## Crystals that contain silicon: effective hole mass, maximum zone-centre phonon frequency without LO shift and refractive index

The table below lists the effective hole mass, maximum zone-centre phonon frequency without LO shift and refractive index of 8 crystals that contain silicon, all calculated with PBE+D3(BJ) in VASP 6.6.1.

| crystal | hole mass (mₑ) | max. phonon at Γ, no LO shift (cm⁻¹) | long-wavelength refractive index |
|---|---|---|---|
| SiS2 (Ibam) | 1.51 | 612 | 2.070 |
| SiSe2 (Ibam) | 1.20 | 492 | 2.370 |
| SiPCl (Ima2) | 1.06 | 618 | 2.351 |
| SiS2 (P4_2/nmc) | 0.97 | 642 | 2.312 |
| SiGeN2 (R3m) | 0.95 | 903 | 2.526 |
| SiSeS (P3m1) | 0.54 | 516 | 2.942 |
| GeSiC2 (P-6m2) | 0.52 | 921 | 3.028 |
| SiC (zinc blende) | 0.50 | 794 | 2.635 |

Of all the crystals in the table, SiS2 (Ibam) has the largest effective hole mass, at 1.51 mₑ, and SiC has the smallest, at 0.50 mₑ. Crystals with a higher refractive index tend to have a smaller effective hole mass. Compare SiSe2 and SiS2 (P4_2/nmc): the refractive index is higher for SiSe2 (2.370, against 2.312), while the effective hole mass is larger (1.20 mₑ, against 0.97 mₑ).